The table lists density and volume per atom for 12 crystals that contain iodine, calculated at the SevenNet-l3i5 level with SevenNet. Unlike the other columns, the mean atomic mass follows directly from the formula.

| crystal | structure | density (g/cm³) | volume per atom (Å³) | mean atomic mass (u) |
|---|---|---|---|---|
| MgZnPI | Pc | 3.63 | 28.281 | 62 |
| Cs2SnI3Cl3 | R3m | 3.78 | 42.559 | 97 |
| NaIO3 | P2_13 | 4.00 | 16.420 | 40 |
| CsIBr2 | R-3m | 4.02 | 43.347 | 105 |
| Cs2ZrI3Br3 | R3m | 4.11 | 43.906 | 109 |
| Rb2TeI6 | Fm-3m | 4.15 | 47.074 | 118 |
| Cs3IO | P6_3/mmc | 4.22 | 42.672 | 108 |
| K2ReI6 | Fm-3m | 4.61 | 41.039 | 114 |
| CsTlI2 | P-3m1 | 4.76 | 51.524 | 148 |
| Y2I2NCl | P-4m2 | 5.08 | 26.188 | 80 |
| ScCu2IN2 | I-4m2 | 6.21 | 14.568 | 54 |
| Ag2IBr | C2/m | 6.41 | 27.368 | 106 |

Knowing the density of a crystal here says little about its mean atomic mass.